### Calculated density of states near the Fermi level, distance to the site's neighbours and substitution energy of point defects in crystals that contain scandium

Here we have 9 point defects in crystals that contain scandium. For each one, the density of states near the Fermi level, distance to the site's neighbours and substitution energy were calculated with PBEsol in Quantum ESPRESSO.

```
crystal,crystal structure,defect,DOS within 0.4 eV of the Fermi level (states/eV per atom),mean distance to neighbours (Å),substitution energy (eV)
Sc,hcp,"Ti-doped, cell of 36 atoms",1.7,3.152,0.3
Sc2Al,P6_3/mmc,"Ga-doped, cell of 36 atoms",1.1,3.049,-0.5
Sc6FeSb2,P-62m,"Pb-doped, cell of 27 atoms",1.0,3.027,1.2
ScRu,CsCl type,"Zr-doped, cell of 32 atoms",0.9,2.730,-0.6
ScNi2,cubic Laves,"Co-doped, cell of 24 atoms",0.9,2.397,0.4
ScAl2,cubic Laves,"Ti-doped, cell of 24 atoms",0.5,3.112,0.6
ScAu2,I4/mmm,"Ti-doped, cell of 27 atoms",0.4,2.833,1.1
YSc2N3,P-3m1,"O-doped, cell of 24 atoms",0.1,2.343,-3.2
ScN,rock salt,"O-doped, cell of 32 atoms",0.1,2.264,-3.1
```

The distance to the site's neighbours and the density of states near the Fermi level tend to move together. A larger distance to the site's neighbours usually comes with a higher density of states near the Fermi level. There can be exceptions. Compare Ti-doped ScAl2 with Pb-doped Sc6FeSb2. The distance to the site's neighbours is 3.112 Å for Ti-doped ScAl2 and 3.027 Å for Pb-doped Sc6FeSb2. The density of states near the Fermi level is 0.5 states/eV per atom for Ti-doped ScAl2 and 1.0 states/eV per atom for Pb-doped Sc6FeSb2. So here the trend breaks, since the density of states near the Fermi level of Ti-doped ScAl2 is lower. We treat the defects as neutral. Each energy assumes the atoms come from or go to the pure elements.